# A table of crystals that contain oxygen and their effective electron mass and volume per atom

Quantum ESPRESSO was used to compute the effective electron mass and volume per atom of 13 crystals that contain oxygen with AM05. The table collects the results.

| crystal | structure | electron mass (mₑ) | volume per atom (Å³) |
|---|---|---|---|
| Cs2TaNbO6 | P4/mmm | 0.402 | 13.769 |
| KLaTi2O6 | Fm-3m | 0.549 | 11.774 |
| KLaHf2O6 | Fm-3m | 3.230 | 13.749 |
| BaZrO3 | cubic perovskite | 0.487 | 14.771 |
| ScAlO3 | R3c | 3.337 | 9.830 |
| HfGeO4 | P-42_1m | 0.423 | 10.925 |
| CaZn2O3 | I-4m2 | 0.271 | 13.416 |
| SrO | rock salt | 0.509 | 16.931 |
| La2YScO6 | P3m1 | 1.592 | 14.043 |
| InCuO2 | P6_3/mmc | 0.502 | 13.617 |
| KLaZr2O6 | Fm-3m | 2.429 | 14.114 |
| CaSiO3 | cubic perovskite | 0.377 | 9.179 |
| BaTiO3 | R3m | 1.172 | 12.953 |

The volume per atom and the effective electron mass show no clear link in this table. By volume per atom, KLaHf2O6 and InCuO2 are almost twins, at 13.749 Å³ and 13.617 Å³. By effective electron mass they are not. It is 3.230 mₑ for KLaHf2O6 and 0.502 mₑ for InCuO2.